For this report, the minimum direct gap and effective electron mass of 8 crystals that contain lead were calculated with LAK using VASP, and the results are collected in the following table. For the structures, I used geometries that had been relaxed earlier with r2SCAN. The column for mean atomic mass follows from the formula alone and is therefore not a calculated result.

```
crystal             minimum direct gap (eV)  electron mass (mₑ)  mean atomic mass (u)
HfSnPb2O6 (C2/m)                      3.125                 0.3                    81
TlPbI3 (Cmcm)                         2.660                 0.4                   158
SnPb2Se2S (I4mm)                      0.437                 0.2                   121
Zr2Pb3O7 (I4/mmm)                     2.649                 0.4                    76
Ti2Pb3O7 (I4/mmm)                     2.440                 0.8                    69
CsPbI3 (P4/mbm)                       2.008                 0.2                   144
Hf2Pb3O7 (I4/mmm)                     2.689                 0.4                    91
Pb2CBr2O3 (P4/mbm)                    3.470                 0.5                    79
```

The mean effective electron mass of the other crystals is 0.3 mₑ, while the 5 that contain oxygen reach a mean of 0.5 mₑ. In most cases, the crystals with a higher mean atomic mass are the ones whose effective electron mass is smaller, so the two properties tend to change in opposite directions. Not all crystals fit this pattern, as the case of TlPbI3 and HfSnPb2O6 shows: the mean atomic mass of TlPbI3 is higher (158 u against 81 u), while its effective electron mass is larger (0.4 mₑ against 0.3 mₑ).